Crystals with the Heusler structure that contain nickel: Fermi velocity, lattice parameter a and density

For 7 crystals with the Heusler structure that contain nickel we ran r2SCAN calculations in VASP 6.6.1. The table shows the resulting Fermi velocity, lattice parameter a and density.

| crystal | mean Fermi velocity (×10⁵ m/s) | a (Å) | density (g/cm³) |
|---|---|---|---|
| MgZnNi2 | 4.5 | 5.83 | 6.92 |
| LiNi2Sn | 5.4 | 5.95 | 7.67 |
| TiGaNi2 | 3.1 | 5.83 | 7.86 |
| ZrGaNi2 | 3.4 | 6.06 | 8.30 |
| TaAlNi2 | 3.7 | 5.94 | 10.33 |
| HfGaNi2 | 3.7 | 6.01 | 11.16 |
| Ni2HgGe | 5.5 | 6.08 | 11.56 |

Crystals with a higher density tend to have a larger lattice parameter a as well, though not in every case. Compare TiGaNi2 with LiNi2Sn: TiGaNi2 has a higher density (7.86 g/cm³ versus 7.67 g/cm³), and still its lattice parameter a of 5.83 Å is smaller than the 5.95 Å of LiNi2Sn. Do not expect a monotonic group trend in lattice parameter a here. The series is TiGaNi2 5.83 Å, ZrGaNi2 6.06 Å, HfGaNi2 6.01 Å.